# Calculated mean nearest-neighbour distance and energy above the bulk for single layers

Here 16 single layers appear with their mean nearest-neighbour distance and energy above the bulk, each computed with SevenNet-l3i5+D3(BJ) using SevenNet.

```
crystal      mean nearest-neighbour distance (Å)  energy above the bulk (J/m²)
Bi2Te2S                                     2.97                           0.4
BiSb5Te7Se2                                 2.97                           0.4
InTe                                        2.83                           0.3
ScSbTeSe2                                   2.79                           0.4
ZrSe2                                       2.70                           0.4
ZrHf2Se6                                    2.68                           0.4
CdCl2                                       2.66                           0.2
HfSn2Se5S                                   2.65                           0.4
SnSeS                                       2.63                           0.3
GaInSe2                                     2.57                           0.3
GaIn5Se4S2                                  2.57                           0.3
GaTe                                        2.56                           0.3
SrBiS2F                                     2.56                           0.7
AlSe                                        2.47                           0.3
Zn2PI                                       2.42                           0.4
W2MoS6                                      2.41                           0.6
```

The table reveals no clear link between the energy above the bulk and the mean nearest-neighbour distance.